Films with (101) faces: work function and density of states near the Fermi level

This table holds work function and density of states near the Fermi level of 15 films with (101) faces. Each value is a PBEsol result from VASP 6.6.1.

| crystal | crystal structure | film | work function (eV) | DOS within 0.2 eV of the Fermi level (states/eV per atom) |
|---|---|---|---|---|
| PdPt(101) | P4/mmm | 13.5 Å | 5.6 | 1.9 |
| Co2B(101) | – | 8 Å, B at the surface | 4.8 | 1.2 |
| Zr2Ni(101) | I4/mcm | 4.0 Å | 3.6 | 1.2 |
| Th4AlIn(101) | – | 9 Å, In at the surface | 3.4 | 1.2 |
| Ni3Pt2Mo5(101) | – | 11 Å, Pt at the surface | 5.2 | 1.0 |
| BaIr2P2(101) | I4/mmm | 3.8 Å | 4.6 | 1.0 |
| TlNi2S2(101) | I4/mmm | 7.1 Å | 4.8 | 0.9 |
| VSb2(101) | I4/mcm | 4.2 Å | 4.2 | 0.9 |
| FeNi(101) | P4/mmm | 10.1 Å | 5.0 | 0.9 |
| LaMn2Ge2(101) | I4/mmm | 7.5 Å | 4.4 | 0.8 |
| Zr2Au(101) | I4/mmm | 15.7 Å | 3.4 | 0.7 |
| SrCo2As2(101) | I4/mmm | 7.4 Å | 4.0 | 0.6 |
| BaNi2As2(101) | I4/mmm | 3.8 Å | 4.4 | 0.4 |
| W3Si4Ge2(101) | – | 9 Å, Ge at the surface | 4.9 | 0.4 |
| TlCu2Se2(101) | I4/mmm | 7.3 Å | 5.3 | 0.4 |

No clear link between density of states near the Fermi level and work function appears here.